Log entry: density of states near the Fermi level, work function and surface energy of films with (010) faces

This entry collects 14 films with (010) faces. For each one I list the density of states near the Fermi level, work function and surface energy, calculated in CP2K at the PBE level.

```
crystal	crystal structure	film	DOS within 0.2 eV of the Fermi level (states/eV per atom)	work function (eV)	surface energy (J/m²)
SrPb(010)	Cmcm	6.2 Å	0.41	2.21	0.3
NbTe2(010)	C2/m	7.2 Å	0.46	5.09	0.5
ZrTe(010)	Pnma	5.7 Å	0.78	3.84	0.9
NiPdGe2(010)	P2_1/m	7.1 Å	0.50	4.52	1.2
TiGe2(010)	Fddd	10.8 Å	0.53	4.61	1.3
TiPtGe2(010)	Pmc2_1	12.9 Å	0.76	4.95	1.3
PdPtSi2(010)	P2_1/m	7.1 Å	0.36	4.81	1.4
TiPtSi2(010)	Pmc2_1	13.3 Å	0.51	4.79	1.5
AlNiCu(010)	Cm	4.1 Å	0.84	4.42	1.8
NiPtSi2(010)	Pmc2_1	5.9 Å	0.64	4.85	2.0
ZrHfN(010)	Cmmm	3.8 Å	0.89	3.50	2.0
WMo3Si8(010)	Immm	3.9 Å	1.11	4.50	2.4
TiMo4(010)	Fmmm	6.8 Å	1.17	4.34	2.7
Ta2VCN2(010)	Amm2	4.5 Å	0.82	4.09	3.2
```

The density of states near the Fermi level of TiMo4(010), 1.17 states/eV per atom, is the highest density of states near the Fermi level here, while that of PdPtSi2(010), 0.36 states/eV per atom, is the lowest density of states near the Fermi level. As a rough rule, a higher surface energy comes with a higher density of states near the Fermi level in these crystals. PdPtSi2(010) and ZrTe(010) do not fit the trend: surface energy 1.4 J/m² against 0.9 J/m², yet density of states near the Fermi level 0.36 states/eV per atom against 0.78 states/eV per atom, so the density of states near the Fermi level of PdPtSi2(010) is lower.